Calculated band gaps for crystals that contain hafnium

For this part of the report we calculated the band gaps of 8 crystals that contain hafnium using r2SCAN in VASP 6.6.1, and the results are collected in the table. Before these calculations, the crystal structures had been relaxed with PBE+D3(BJ). The mean atomic mass column is simply worked out from each formula.

| crystal | mean atomic mass (u) | band gap (eV) |
|---|---|---|
| HfTiCl8 (P2) | 51 | 2.7 |
| HfS3 (P2_1/m) | 69 | 1.4 |
| HfSnS4 (P-3m1) | 71 | 1.2 |
| HfSeS (P2_1/m) | 97 | 0.9 |
| Hf2Se3S (P3m1) | 104 | 0.6 |
| HfTi4Se10 (P-3m1) | 77 | 0.0 |
| HfTiSe4 (P-6m2) | 90 | 0.0 |
| HfVTe4 (P2/m) | 123 | 0.0 |

We split the table into the 4 crystals that contain selenium and the others. The mean band gap is 0.4 eV for the first group and 1.3 eV for the second. Most of the time, the crystals whose mean atomic mass is higher are the ones whose band gap is smaller. This does not hold for HfSeS and HfTi4Se10, though: the mean atomic mass of HfSeS is higher (97 u compared with 77 u), yet its band gap is larger than that of HfTi4Se10 (0.9 eV compared with 0.0 eV).